**Crystals that contain zirconium: mean nearest-neighbour distance and minimum direct gap**

The table below lists the calculated mean nearest-neighbour distance and minimum direct gap of 18 crystals that contain zirconium. All values were obtained with PBE in VASP.

\begin{tabular}{lrrr}
\hline
crystal & structure & mean nearest-neighbour distance (Å) & minimum direct gap (eV) \\
\hline
ZrSi3O8 & P3 & 1.65 & 5.09 \\
ZrSi3O8 & Cm & 1.74 & 4.28 \\
ZrHfSi2O8 & P422 & 1.77 & 3.44 \\
ZrSi2N4 & I-42d & 1.80 & 3.18 \\
Zr2HfSiO8 & I-42m & 1.90 & 4.43 \\
Li2ZrMoO6 & R3 & 1.95 & 2.72 \\
Mg2ZrO4 & spinel & 2.03 & 4.73 \\
Mg2Zr3O8 & P6\_3mc & 2.07 & 4.12 \\
BaSc2ZrO6 & R32 & 2.08 & 3.04 \\
Zr2TiPb3O9 & Cm & 2.08 & 2.90 \\
Zr2HfGe2O10 & R-3m & 2.12 & 2.02 \\
Zr4BiSb3O14 & R-3m & 2.16 & 2.12 \\
Zr2InAgO6 & I-42m & 2.17 & 1.12 \\
La2ZrPbO6 & R-3 & 2.22 & 2.77 \\
Ce2ZrO6 & Immm & 2.26 & 1.95 \\
Sr2Zr2Se5O & Amm2 & 2.60 & 0.39 \\
Zr3HfSe8 & P-42m & 2.68 & 0.50 \\
ZrTiPd2Sn2 & P-4m2 & 2.72 & 0.47 \\
\hline
\end{tabular}

As a rule, though not without exceptions, the mean nearest-neighbour distance falls as the minimum direct gap rises. The trend fails for Mg2ZrO4 against ZrHfSi2O8: Mg2ZrO4 leads in minimum direct gap (4.73 eV against 3.44 eV), but its mean nearest-neighbour distance is larger (2.03 Å against 1.77 Å). The mean nearest-neighbour distance ranges from 1.65 Å for ZrSi3O8 (P3) to 2.72 Å for ZrTiPd2Sn2.

It should be kept in mind that such calculations say nothing about whether every one of these crystals can be synthesised. Some are known only as theoretical structures.